### Calculated gap between filled and empty levels and maximum shift of a host atom of point defects in crystals that contain carbon

The gap between filled and empty levels and maximum shift of a host atom of 6 point defects in crystals that contain carbon are collected here. Each value is the result of a calculation with PBEsol in VASP.

```json
[
  {"crystal": "SiC", "crystal structure": "wurtzite", "defect": "C vacancy, cell of 35 atoms", "gap between filled and empty levels (eV)": 0.000, "max. shift of a host atom (Å)": 0.04},
  {"crystal": "SiPbC2", "crystal structure": "P3m1", "defect": "Li interstitial, cell of 37 atoms", "gap between filled and empty levels (eV)": 0.000, "max. shift of a host atom (Å)": 0.11},
  {"crystal": "CoCO3", "crystal structure": "R-3c", "defect": "Co vacancy, cell of 29 atoms", "gap between filled and empty levels (eV)": 0.056, "max. shift of a host atom (Å)": 0.27},
  {"crystal": "Na2Sr2CS", "crystal structure": "P-6", "defect": "C interstitial, cell of 37 atoms", "gap between filled and empty levels (eV)": 0.000, "max. shift of a host atom (Å)": 0.34},
  {"crystal": "C", "crystal structure": "P6_3/mmc", "defect": "C interstitial, cell of 49 atoms", "gap between filled and empty levels (eV)": 0.619, "max. shift of a host atom (Å)": 0.66},
  {"crystal": "HfSiC2", "crystal structure": "P6_3mc", "defect": "Si-on-C antisite (next to 1 Hf and 3 Si), cell of 32 atoms", "gap between filled and empty levels (eV)": 0.603, "max. shift of a host atom (Å)": 0.74}
]
```

There is a broad trend in the table. A larger maximum shift of a host atom tends to go with a larger gap between filled and empty levels, though not in every case. The C interstitial in Na2Sr2CS and the Co vacancy in CoCO3 go against this. Although the C interstitial in Na2Sr2CS has the larger maximum shift of a host atom of the two (0.34 Å and 0.27 Å), its gap between filled and empty levels of 0.000 eV is smaller than the 0.056 eV of the Co vacancy in CoCO3.